Listed here are 18 crystals of space group R-3 with their minimum direct gaps, as calculated with r2SCAN in VASP 6.6.1. Before these calculations I relaxed the crystal structures with a different method, PBEsol. The column of mean atomic mass needs no calculation, since the formula fixes it.

```
crystal      minimum direct gap (eV)  mean atomic mass (u)
Ba2Hf7S16                      2.129                  81.5
Na2TaNbO6                      2.794                  41.6
LiNbCl6                        2.521                  39.1
Sr2TaBiO6                      2.764                  66.1
In6WO12                        2.737                  56.0
ZnPtF6                         2.643                  46.8
Li8ZrO6                        5.807                  16.2
LiAsO3                         4.504                  26.0
Li16Ta2As8O                    2.134                  40.3
Al2O3                          6.814                  20.4
WTeO6                          2.830                  50.9
KSbO3                          3.621                  41.8
CaMnO3                         2.470                  28.6
AlGaSe3                        0.805                  66.7
Li8GeO6                        4.951                  14.9
SiPbB2O6                       5.282                  35.3
Al3GaO6                        5.636                  24.7
CaMgGe2O6                      4.672                  30.6
```

Of the crystals listed, Al2O3 has the largest minimum direct gap, 6.814 eV, and AlGaSe3 the smallest, 0.805 eV. I see a general tendency for the minimum direct gap to be smaller in crystals whose mean atomic mass is higher. The minimum direct gap of WTeO6 is larger than that of CaMnO3 (2.830 eV against 2.470 eV), even though WTeO6 has the higher mean atomic mass (50.9 u against 28.6 u).